# Calculated Young's modulus, bulk modulus and volume per atom of crystals of space group Cm that contain arsenic

Using UPET, I obtained the Young's modulus, bulk modulus and volume per atom of 16 crystals of space group Cm that contain arsenic at the PET-MAD-S 1.6 level. These calculated values are listed in the table. The mean atomic mass is given for reference and comes from the chemical formula, not from any calculation.

| crystal | Young's modulus (GPa) | bulk modulus (GPa) | volume per atom (Å³) | mean atomic mass (u) |
|---|---|---|---|---|
| B6AsP5 | 345.82 | 165.30 | 12.00 | 24.55 |
| WMoAsP3 | 269.21 | 155.39 | 15.38 | 74.61 |
| Nb6AsP5 | 244.42 | 167.38 | 16.24 | 65.60 |
| TaNbSbAs | 200.86 | 144.84 | 19.33 | 117.63 |
| Al2GaAsN2 | 200.51 | 141.93 | 13.83 | 37.77 |
| AlGa5As3P2N | 124.84 | 81.20 | 19.59 | 56.36 |
| Ga7AsP6 | 118.87 | 75.63 | 20.56 | 53.49 |
| Al4Ga3As6P | 102.41 | 68.28 | 22.50 | 56.97 |
| Al2GaIn2As5 | 85.73 | 61.70 | 24.93 | 72.79 |
| AlIn2As2P | 81.49 | 63.41 | 25.54 | 72.91 |
| AlGa4Sb4As | 78.52 | 51.71 | 27.73 | 86.78 |
| Zn3Al3Sb2AsSe3 | 75.95 | 54.07 | 25.09 | 69.37 |
| Al3Ga3Bi2Sb3As | 73.39 | 49.67 | 28.93 | 95.69 |
| Ga3In3Sb2As4 | 72.35 | 52.91 | 27.61 | 91.40 |
| Al4In2Sb4AsP | 68.79 | 53.76 | 28.47 | 77.54 |
| Mg6SbAs3 | 59.96 | 48.03 | 22.60 | 49.24 |

In this set, the bulk modulus is highest for Nb6AsP5 and lowest for Mg6SbAs3, at 167.38 GPa and 48.03 GPa respectively. I observe a general tendency for the bulk modulus to be higher in crystals whose Young's modulus is higher, with some exceptions.

An exception is AlGa4Sb4As: its Young's modulus of 78.52 GPa is higher than that of Al4In2Sb4AsP (68.79 GPa), but its bulk modulus is lower, 51.71 GPa compared with 53.76 GPa. The mean bulk modulus is 69.53 GPa among the 9 crystals that contain aluminium and 115.64 GPa among those that do not.